### Maximum shift of a host atom, outward shift of the neighbours and gap between filled and empty levels of point defects in crystals that contain selenium

This record gives calculated maximum shift of a host atom, outward shift of the neighbours and gap between filled and empty levels for 10 point defects in crystals that contain selenium. The calculations were run in VASP with PBE.

\begin{tabular}{lrrrrr}
\hline
crystal & crystal structure & defect & max. shift of a host atom (Å) & mean outward shift of neighbours (Å) & gap between filled and empty levels (eV) \\
\hline
Bi2Sb2Te5Se & – & Bi-on-Sb antisite, sheet, cell of 20 atoms & 0.08 & 0.051 & 0.701 \\
PbSe & rock salt & Pb-on-Se antisite, cell of 32 atoms & 0.09 & 0.095 & 0.000 \\
Mg2SeS & R-3m & Mg vacancy, cell of 27 atoms & 0.13 & 0.076 & 0.000 \\
ZnHgTeSe & R3m & Te-on-Se antisite, cell of 28 atoms & 0.14 & 0.132 & 0.000 \\
Cd2TeSe & P3m1 & Se-on-Cd antisite (next to 1 Se and 3 Te), cell of 36 atoms & 0.16 & 0.087 & 0.258 \\
In2CuAgSe4 & I-4 & Ag vacancy, cell of 31 atoms & 0.17 & -0.171 & 0.000 \\
SnPb4Se3S2 & R-3m & Pb vacancy (site 2 of 2), cell of 29 atoms & 0.26 & 0.128 & 0.000 \\
TiSn3Se2S6 & Cm & S-on-Sn antisite (next to 5 S and 1 Se), cell of 24 atoms & 0.29 & -0.022 & 0.308 \\
InCuSe2 & P3m1 & Se vacancy (next to 1 Cu and 3 In), cell of 35 atoms & 0.48 & -0.227 & 0.000 \\
LiPSe2 & Cc & Li-on-P antisite, +2.4\% biaxial strain in the (100) plane, cell of 32 atoms & 0.80 & 0.156 & 0.083 \\
\hline
\end{tabular}

The data showed no consistent trend between the outward shift of the neighbours and the gap between filled and empty levels. The outward shift of the neighbours ranged from -0.227 Å for the Se vacancy in InCuSe2 to 0.156 Å for the Li-on-P antisite in LiPSe2.